**Results for point defects in crystals that contain chlorine: change in volume per atom and maximum gap near the Fermi level**

The table below lists the change in volume per atom and maximum gap near the Fermi level of 16 point defects in crystals that contain chlorine, calculated with PBE in Quantum ESPRESSO.

```
crystal,crystal structure,defect,change in volume (%),max. gap near the Fermi level (eV)
BaClF,P4/nmm,"Te-doped, cell of 24 atoms",3.46,3.57
Na4Br3Cl,Pm-3m,8.33% Te,2.32,2.77
Cs2InAgCl6,Fm-3m,8.33% Se,1.36,0.46
Na4BrCl3,Immm,"12.5% Mg, −0.75% biaxial strain in the (100) plane",1.32,4.12
Tl3Br2Cl,P-6m2,"Zn-doped, −2.4% biaxial strain in the (0001) plane, cell of 24 atoms",1.28,2.29
RbCl,R-3m,"Se-doped, +1% biaxial strain in the (111) plane, cell of 32 atoms",0.95,3.51
AgCl,rock salt,"S-doped, cell of 32 atoms",0.85,0.83
LaCl3,P6_3/m,"S-doped, cell of 24 atoms",0.61,2.49
TlCl,rock salt,"Te-doped, cell of 32 atoms",0.19,1.82
CsTlICl,P4mm,25% Se,-0.16,2.05
Ca2NCl,P-3m1,"O-doped, cell of 36 atoms",-0.59,2.12
K2PdCl6,Fm-3m,"O-doped, cell of 36 atoms",-1.10,0.76
CsTlBrCl,P4mm,"Pb-doped, cell of 32 atoms",-1.11,2.75
Cs2SnCl6,Fm-3m,"Ba-doped, cell of 36 atoms",-3.68,2.71
CsCl,CsCl type,12.5% Ba,-3.72,4.92
Rb3Mn2Cl7,I4/mmm,7.14% O,-4.21,0.57
```

At the two ends of the range in change in volume per atom are Rb3Mn2Cl7 with 7.14% O, with -4.21 %, and Te-doped BaClF, with 3.46 %. For the crystals listed, the change in volume per atom gives no reliable indication of the maximum gap near the Fermi level.